**Calculated mean nearest-neighbour distance, formation energy, Fermi velocity and density of crystals that contain aluminium**

This table contains 7 crystals that contain aluminium. Their mean nearest-neighbour distance, formation energy, Fermi velocity and density were computed in the unnamed code with r2SCAN.

| crystal | structure | mean nearest-neighbour distance (Å) | formation energy (eV/atom) | mean Fermi velocity (×10⁵ m/s) | density (g/cm³) |
|---|---|---|---|---|---|
| Ti2AlC | R-3m | 2.30 | −0.7816 | 4.535 | 4.0 |
| AlP | WC type | 2.55 | −0.1372 | 12.331 | 2.9 |
| V2Al | I4/mmm | 2.56 | −0.2279 | 2.993 | 5.1 |
| TiAlCu2 | Heusler | 2.59 | −0.3432 | 5.392 | 6.3 |
| AlCuPd2 | P4/mmm | 2.63 | −0.6277 | 7.236 | 9.3 |
| AlAgRhRu | F-43m | 2.66 | −0.0503 | 3.103 | 9.7 |
| NbAlMo2 | Heusler | 2.74 | −0.0510 | 4.448 | 8.1 |

- Crystals with a larger mean nearest-neighbour distance tend to have a higher density as well.
- This tendency is not followed by AlP and Ti2AlC. Although AlP has the larger mean nearest-neighbour distance (2.55 Å, compared with 2.30 Å for Ti2AlC), its density of 2.9 g/cm³ is lower than the 4.0 g/cm³ of Ti2AlC.
- The largest mean nearest-neighbour distance in the table is found for NbAlMo2 (2.74 Å), the smallest for Ti2AlC (2.30 Å).